Listed below are 7 sheets that contain selenium with their band gap and effective hole mass, as obtained from PBEsol calculations in GPAW. The calculations used structures previously relaxed with r2SCAN+D3(BJ).

| crystal | form | band gap (eV) | hole mass (mₑ) |
|---|---|---|---|
| MoSe2 | 2 layers | 1.192 | 1.254 |
| GaInTeSe | single layer | 1.620 | 3.308 |
| Pt2SnSe4S2 | single layer | 1.705 | 0.954 |
| Mo4Se7S | single layer | 1.467 | 0.607 |
| Hf3SeS5 | 3 layers | 0.976 | 0.242 |
| MoTeSe | 2 layers | 1.110 | 0.700 |
| BiSbTeSe2 | single layer | 0.830 | 0.487 |

- Where the effective hole mass is larger, the band gap is mostly larger as well.
- An exception is MoSe2: its effective hole mass is larger than that of Pt2SnSe4S2 (1.254 mₑ against 0.954 mₑ), but its band gap is smaller (1.192 eV against 1.705 eV).
- The largest band gap in the table belongs to Pt2SnSe4S2 (1.705 eV), the smallest band gap to BiSbTeSe2 (0.830 eV).